# Mean nearest-neighbour distance, minimum direct gap and electron affinity of films with (11-20) faces from calculation

Calculations with PBE in CP2K supplied the mean nearest-neighbour distance, minimum direct gap and electron affinity shown here for 15 films with (11-20) faces.

```json
[
  {"crystal": "TlSbTe2(11-20)", "crystal structure": "R-3m", "film": "9.0 Å", "mean nearest-neighbour distance (Å)": 2.99, "minimum direct gap (eV)": 1.02, "electron affinity (eV)": 3.693},
  {"crystal": "Ag2BrCl(11-20)", "crystal structure": "R-3m", "film": "8.1 Å", "mean nearest-neighbour distance (Å)": 2.70, "minimum direct gap (eV)": 1.18, "electron affinity (eV)": 4.638},
  {"crystal": "Cd2SeS(11-20)", "crystal structure": "R3m", "film": "4.3 Å", "mean nearest-neighbour distance (Å)": 2.52, "minimum direct gap (eV)": 2.07, "electron affinity (eV)": 3.885},
  {"crystal": "ZnSnAsP(11-20)", "crystal structure": "R3m", "film": "4.1 Å", "mean nearest-neighbour distance (Å)": 2.45, "minimum direct gap (eV)": 1.33, "electron affinity (eV)": 4.275},
  {"crystal": "Al2GaAs2P(11-20)", "crystal structure": "P3m1", "film": "7.9 Å", "mean nearest-neighbour distance (Å)": 2.41, "minimum direct gap (eV)": 1.49, "electron affinity (eV)": 4.012},
  {"crystal": "Li4PCl(11-20)", "crystal structure": "R-3m", "film": "8.4 Å", "mean nearest-neighbour distance (Å)": 2.39, "minimum direct gap (eV)": 1.46, "electron affinity (eV)": 2.624},
  {"crystal": "ScCuS2(11-20)", "crystal structure": "P3m1", "film": "9.3 Å", "mean nearest-neighbour distance (Å)": 2.33, "minimum direct gap (eV)": 1.19, "electron affinity (eV)": 3.808},
  {"crystal": "KLuF4(11-20)", "crystal structure": "R-3m", "film": "3.9 Å", "mean nearest-neighbour distance (Å)": 2.21, "minimum direct gap (eV)": 5.96, "electron affinity (eV)": 1.327},
  {"crystal": "LuYO3(11-20)", "crystal structure": "P3m1", "film": "7.2 Å", "mean nearest-neighbour distance (Å)": 2.15, "minimum direct gap (eV)": 2.83, "electron affinity (eV)": 1.709},
  {"crystal": "LaAgO2(11-20)", "crystal structure": "R-3m", "film": "7.7 Å", "mean nearest-neighbour distance (Å)": 2.12, "minimum direct gap (eV)": 2.69, "electron affinity (eV)": 1.930},
  {"crystal": "CaTiTeO2(11-20)", "crystal structure": "P3m1", "film": "3.7 Å", "mean nearest-neighbour distance (Å)": 2.08, "minimum direct gap (eV)": 1.67, "electron affinity (eV)": 2.841},
  {"crystal": "AlBiO3(11-20)", "crystal structure": "R3c", "film": "10.8 Å", "mean nearest-neighbour distance (Å)": 1.95, "minimum direct gap (eV)": 2.24, "electron affinity (eV)": 3.603},
  {"crystal": "LaCuO2(11-20)", "crystal structure": "R-3m", "film": "7.7 Å", "mean nearest-neighbour distance (Å)": 1.95, "minimum direct gap (eV)": 2.31, "electron affinity (eV)": 1.601},
  {"crystal": "AlBN2(11-20)", "crystal structure": "P3m1", "film": "5.7 Å", "mean nearest-neighbour distance (Å)": 1.55, "minimum direct gap (eV)": 2.42, "electron affinity (eV)": 2.712},
  {"crystal": "BN(11-20)", "crystal structure": "wurtzite", "film": "3.8 Å", "mean nearest-neighbour distance (Å)": 1.47, "minimum direct gap (eV)": 2.73, "electron affinity (eV)": 4.106}
]
```

Among all entries, TlSbTe2(11-20) shows the largest mean nearest-neighbour distance (2.99 Å) and BN(11-20) the smallest (1.47 Å). Sorting by minimum direct gap shows a tendency: the larger the minimum direct gap, the smaller the mean nearest-neighbour distance, with some departures. KLuF4(11-20) and AlBiO3(11-20) run against this tendency: KLuF4(11-20) has the larger minimum direct gap of the two (5.96 eV against 2.24 eV), yet its mean nearest-neighbour distance is larger (2.21 Å against 1.95 Å). LaAgO2(11-20) and BN(11-20) have nearly the same minimum direct gap (2.69 eV and 2.73 eV) but clearly different mean nearest-neighbour distance: 2.12 Å against 1.47 Å.